Calculated Debye temperature and Fermi velocity for crystals that contain carbon

Calculated with r2SCAN in the unnamed code, the Debye temperature and Fermi velocity of 9 crystals that contain carbon are collected in the table below.

```
crystal    structure  elastic Debye temperature (K)  mean Fermi velocity (×10⁵ m/s)
TaC        rock salt                         591.67                           9.998
ZrHfAsC       P4/mmm                         452.90                           7.767
TaC      zinc blende                         389.88                           7.598
TaNbC2         P-4m2                         427.65                           6.563
TiMoC2        P4/mmm                         863.11                           6.446
NbC      zinc blende                         488.82                           5.947
Hf2C       CdI2 type                         301.86                           3.585
HfNbCN          P3m1                         566.29                           3.019
VWC2            Pmm2                         653.51                           2.937
```

The Debye temperature does not follow the Fermi velocity in any clear way here. For TaNbC2, the Fermi velocity is 6.563 ×10⁵ m/s and the Debye temperature 427.65 K. For TiMoC2, these are 6.446 ×10⁵ m/s and 863.11 K, close in the first but not in the second. TiMoC2 has the highest Debye temperature, 863.11 K, while Hf2C has the lowest, 301.86 K.